Calculations with vdW-DF-cx in VASP 6.6.1 supplied the densities of states near the Fermi level shown here for 9 crystals of three elements. Prior to these calculations, r2SCAN was used to relax the structures. Values of mean atomic mass follow from the formula alone.

```
crystal	structure	mean atomic mass (u)	DOS within 0.2 eV of the Fermi level (states/eV per atom)
FePbO2	Cmcm	74	0.80
GaInTe2	R-3m	110	0.45
ZrTiN2	R-3m	42	0.41
LiZr2S4	C2/m	45	0.35
Ta2CN	C2/m	97	0.31
LuAuSi	P-6m2	133	0.26
TaNbS8	P422	53	0.25
AlWO4	Cmmm	46	0.22
NiIrSi2	Pmn2_1	77	0.18
```

Here, density of states near the Fermi level and mean atomic mass show no consistent connection. FePbO2 has the highest density of states near the Fermi level in the table, at 0.80 states/eV per atom, and NiIrSi2 the lowest, at 0.18 states/eV per atom.